Below are the calculated maximum atomic spin moment and maximum gap near the Fermi level of 8 point defects in crystals that contain oxygen. All values come from LDA calculations in SIESTA. All calculations start from structures relaxed with HSE06.

| crystal | crystal structure | defect | max. spin moment of an atom (μB) | max. gap near the Fermi level (eV) |
|---|---|---|---|---|
| ScTaO4 | P2/c | 12.5% Ir | 1.0 | 1.953 |
| ZrO2 | P4_2/nmc | Re-doped, cell of 48 atoms | 0.7 | 2.496 |
| CdSiSnO5 | C2/c | Cd vacancy, cell of 47 atoms | 0.7 | 2.235 |
| Ta2O5 | C2/c | Ge-doped, cell of 28 atoms | 0.6 | 2.620 |
| HfSiO4 | I4_1/amd | Rh-doped, cell of 48 atoms | 0.5 | 2.031 |
| KPH2O4 | Fdd2 | Si-doped, cell of 32 atoms | 0.4 | 4.778 |
| CaTa4O11 | P6_322 | Hf-doped, cell of 32 atoms | 0.4 | 2.980 |
| MgAl2O4 | Cmcm | Cd-doped, cell of 70 atoms | 0.3 | 4.613 |

In general, the maximum atomic spin moment is smaller where the maximum gap near the Fermi level is larger. The tendency fails for Re-doped ZrO2 and Rh-doped HfSiO4. Although Re-doped ZrO2 has the larger maximum gap near the Fermi level, 2.496 eV against 2.031 eV, its maximum atomic spin moment of 0.7 μB is larger than the 0.5 μB of Rh-doped HfSiO4. Si-doped KPH2O4 shows the largest maximum gap near the Fermi level in the table, 4.778 eV, while ScTaO4 with 12.5% Ir shows the smallest, 1.953 eV.